Below are the surface energy and mean nearest-neighbour distance of 12 films with (001) faces, all computed with MACE-MPA-0+D3(BJ) using MACE 0.3.16.

```json
[
  {"crystal": "SiO2(001)", "crystal structure": "rutile", "film": "5.4 Å", "surface energy (J/m²)": 1.23, "mean nearest-neighbour distance (Å)": 1.68},
  {"crystal": "GeO2(001)", "crystal structure": "P4_12_12", "film": "7.2 Å", "surface energy (J/m²)": 1.52, "mean nearest-neighbour distance (Å)": 1.73},
  {"crystal": "HfTiO4(001)", "crystal structure": "P2/c", "film": "5.1 Å", "surface energy (J/m²)": 1.29, "mean nearest-neighbour distance (Å)": 1.94},
  {"crystal": "YTaO4(001)", "crystal structure": "P2_1/c", "film": "11.3 Å", "surface energy (J/m²)": 1.37, "mean nearest-neighbour distance (Å)": 1.98},
  {"crystal": "LaScO3(001)", "crystal structure": "Pnma", "film": "8.5 Å", "surface energy (J/m²)": 1.47, "mean nearest-neighbour distance (Å)": 2.12},
  {"crystal": "AgP2(001)", "crystal structure": "P2_1/c", "film": "10.7 Å", "surface energy (J/m²)": 1.20, "mean nearest-neighbour distance (Å)": 2.26},
  {"crystal": "K2MnF4(001)", "crystal structure": "I4/mmm", "film": "19.7 Å", "surface energy (J/m²)": 0.27, "mean nearest-neighbour distance (Å)": 2.29},
  {"crystal": "LiBeAs(001)", "crystal structure": "P4/nmm", "film": "12.1 Å", "surface energy (J/m²)": 0.68, "mean nearest-neighbour distance (Å)": 2.42},
  {"crystal": "PtSnSe(001)", "crystal structure": "P2_13", "film": "12.7 Å", "surface energy (J/m²)": 1.05, "mean nearest-neighbour distance (Å)": 2.57},
  {"crystal": "PtI2(001)", "crystal structure": "P2_1/c", "film": "10.0 Å", "surface energy (J/m²)": 0.62, "mean nearest-neighbour distance (Å)": 2.62},
  {"crystal": "Na2S(001)", "crystal structure": "Pnma", "film": "8.3 Å", "surface energy (J/m²)": 0.68, "mean nearest-neighbour distance (Å)": 2.70},
  {"crystal": "RbAuTe(001)", "crystal structure": "Pmma", "film": "7.2 Å", "surface energy (J/m²)": 0.25, "mean nearest-neighbour distance (Å)": 2.98}
]
```

Mean nearest-neighbour distance and surface energy mostly run opposite: a larger mean nearest-neighbour distance usually comes with a lower surface energy. One exception is LaScO3(001) compared with SiO2(001): a larger mean nearest-neighbour distance (2.12 Å against 1.68 Å), but a higher surface energy (1.47 J/m² against 1.23 J/m²).

Likewise, Na2S(001) has a larger mean nearest-neighbour distance than K2MnF4(001) (2.70 Å against 2.29 Å), yet its surface energy is higher, at 0.68 J/m² against 0.27 J/m². The surface energy ranges from 0.25 J/m² for RbAuTe(001) to 1.52 J/m² for GeO2(001). Mean surface energy: 1.38 J/m² for the 5 crystals that contain oxygen, 0.68 J/m² for the others. The mean nearest-neighbour distance of AgP2(001) and of K2MnF4(001) is almost equal, 2.26 Å and 2.29 Å, yet the surface energy differs clearly, 1.20 J/m² against 0.27 J/m².